## Results for crystals of three elements: elastic constant C11, minimum optical phonon frequency and maximum zone-centre phonon frequency without LO shift

For 19 crystals of three elements, the table gives the elastic constant C11, minimum optical phonon frequency and maximum zone-centre phonon frequency without LO shift, all calculated in MACE at the MACE-MPA-0 level.

<table>
<tr><th>crystal</th><th>structure</th><th>C11 (GPa)</th><th>min. optical phonon at Γ (cm⁻¹)</th><th>max. phonon at Γ, no LO shift (cm⁻¹)</th></tr>
<tr><td>Sc2CuO4</td><td>I4/mmm</td><td>329.23</td><td>-134.49</td><td>665</td></tr>
<tr><td>ZrTi4N5</td><td>I4/m</td><td>466.58</td><td>161.07</td><td>589</td></tr>
<tr><td>ScAlN2</td><td>P4/mmm</td><td>460.81</td><td>120.66</td><td>553</td></tr>
<tr><td>Nb5CN4</td><td>P-6m2</td><td>579.60</td><td>80.00</td><td>548</td></tr>
<tr><td>SrTiO3</td><td>R3m</td><td>271.51</td><td>105.16</td><td>546</td></tr>
<tr><td>NbMoN2</td><td>P321</td><td>366.99</td><td>-143.89</td><td>538</td></tr>
<tr><td>LiInPt2</td><td>P4/mmm</td><td>186.16</td><td>84.17</td><td>338</td></tr>
<tr><td>TiTaRu4</td><td>F-43m</td><td>297.84</td><td>-68.32</td><td>331</td></tr>
<tr><td>CoWSi2</td><td>P4/mmm</td><td>183.71</td><td>88.89</td><td>313</td></tr>
<tr><td>NbRh6Ge6</td><td>P6/mmm</td><td>267.55</td><td>-102.74</td><td>300</td></tr>
<tr><td>Fe6NiCu</td><td>P4/mmm</td><td>273.40</td><td>127.91</td><td>263</td></tr>
<tr><td>CdPb2S3</td><td>P-3m1</td><td>76.68</td><td>40.60</td><td>262</td></tr>
<tr><td>NiCu2Ru</td><td>I4/mmm</td><td>222.87</td><td>146.63</td><td>247</td></tr>
<tr><td>ZnAlAu</td><td>half-Heusler</td><td>98.96</td><td>144.97</td><td>218</td></tr>
<tr><td>FeCo2Pt2</td><td>I4/mmm</td><td>316.08</td><td>65.40</td><td>213</td></tr>
<tr><td>NbGe2Sn</td><td>P-4m2</td><td>65.64</td><td>20.71</td><td>203</td></tr>
<tr><td>GdScIn</td><td>P6_3/mmc</td><td>85.45</td><td>47.71</td><td>174</td></tr>
<tr><td>ZnNiSe2</td><td>R-3m</td><td>130.64</td><td>64.33</td><td>161</td></tr>
<tr><td>HgSn3Se4</td><td>R-3m</td><td>60.06</td><td>30.64</td><td>143</td></tr>
</table>

Nb5CN4 comes out on top for elastic constant C11 with 579.60 GPa, while HgSn3Se4 sits at the bottom with 60.06 GPa. There is a general tendency here: the maximum zone-centre phonon frequency without LO shift is mostly higher where the elastic constant C11 is higher. Compare FeCo2Pt2 with LiInPt2. Although the elastic constant C11 of FeCo2Pt2 is higher (316.08 GPa against 186.16 GPa), its maximum zone-centre phonon frequency without LO shift is lower, at 213 cm⁻¹ against 338 cm⁻¹. SrTiO3 and NbRh6Ge6 have nearly the same elastic constant C11 (271.51 GPa and 267.55 GPa), but clearly different values of maximum zone-centre phonon frequency without LO shift: 546 cm⁻¹ and 300 cm⁻¹. The mean elastic constant C11 is 468.50 GPa across the 4 crystals that contain nitrogen, compared with 191.05 GPa across the others.

Where you see a negative value in the phonon table, read it as an imaginary frequency. Any such mode tells us this form of the structure is not stable.